Computed band gaps for crystals that contain tellurium

The following table gives band gaps for 10 crystals that contain tellurium. The values were obtained with PBEsol, as implemented in Quantum ESPRESSO. The structures used here had been relaxed with LDA in a previous step. Only the chemical formula is needed for the mean atomic mass, so it is not a result of the calculations. Results with PBEsol usually underestimate band gaps relative to measurement. Some of these crystals exist only on paper, and calculations of this kind do not show which of them can be made.

```json
[
  {"crystal": "CdHg2Te3 (C222)", "band gap (eV)": 0.000, "mean atomic mass (u)": 149.40},
  {"crystal": "Hg6Te3SeS2 (Cm)", "band gap (eV)": 0.000, "mean atomic mass (u)": 144.12},
  {"crystal": "Au2HgSiTe4 (I-42m)", "band gap (eV)": 0.000, "mean atomic mass (u)": 141.63},
  {"crystal": "Hg2SnTeSe2 (I4/mmm)", "band gap (eV)": 0.000, "mean atomic mass (u)": 134.24},
  {"crystal": "AgAuHgSiTe4 (I-4)", "band gap (eV)": 0.000, "mean atomic mass (u)": 130.49},
  {"crystal": "Cd3HgTe3S (Imm2)", "band gap (eV)": 0.167, "mean atomic mass (u)": 119.08},
  {"crystal": "Hf2TeSO2 (P2_1)", "band gap (eV)": 1.780, "mean atomic mass (u)": 91.44},
  {"crystal": "Tl2TeCl6 (Fm-3m)", "band gap (eV)": 2.186, "mean atomic mass (u)": 83.23},
  {"crystal": "ZrHfTeSO2 (P2_1)", "band gap (eV)": 1.663, "mean atomic mass (u)": 76.90},
  {"crystal": "MgTe (zinc blende)", "band gap (eV)": 2.455, "mean atomic mass (u)": 75.95}
]
```

Of the crystals in the table, 6 contain mercury. Their mean band gap is 0.028 eV, while the others average 2.021 eV. Crystals with a higher mean atomic mass mostly have a smaller band gap. Hf2TeSO2 and ZrHfTeSO2 run against this tendency. The mean atomic mass is 91.44 u for Hf2TeSO2 and 76.90 u for ZrHfTeSO2, but the band gap of Hf2TeSO2, 1.780 eV, is larger than that of ZrHfTeSO2, 1.663 eV.